## Computed density and volume per atom for crystals that contain lanthanum

Listed below are 9 crystals that contain lanthanum with their density and volume per atom, all calculated with MACE-MPA-0 using MACE.

| crystal | density (g/cm³) | volume per atom (Å³) |
|---|---|---|
| SrLaSi4 (P2/c) | 4.3 | 22.031 |
| CsLaO2 (P6_3/mmc) | 5.8 | 21.654 |
| La2TeSO2 (Aem2) | 6.0 | 21.499 |
| LiLaAu4Ge4 (P4mm) | 9.5 | 21.343 |
| La2HfS2N2 (P-6m2) | 6.4 | 20.269 |
| La2CoPdSi4 (Amm2) | 6.1 | 18.859 |
| LaNi2P2 (I4/mmm) | 6.9 | 15.288 |
| LaIn2SbO6 (R32) | 6.9 | 14.206 |
| LaRh3B2 (P6/mmm) | 9.3 | 13.933 |

A larger volume per atom mostly goes with a lower density in this table. LiLaAu4Ge4 has a larger volume per atom than LaNi2P2, 21.343 Å³ against 15.288 Å³. Its density is nevertheless higher, 9.5 g/cm³ against 6.9 g/cm³. The higher density of LiLaAu4Ge4 does not come from a smaller volume per atom, since its volume per atom is the larger one. It comes from heavier atoms. The mean atomic mass is 122 u for LiLaAu4Ge4 and 64 u for LaNi2P2. Since density is mass over volume per atom, this settles the comparison. The highest density in the table belongs to LiLaAu4Ge4, at 9.5 g/cm³, and the lowest to SrLaSi4, at 4.3 g/cm³. Although CsLaO2 and LiLaAu4Ge4 are close in volume per atom (21.654 Å³ against 21.343 Å³), their densities are 5.8 g/cm³ and 9.5 g/cm³.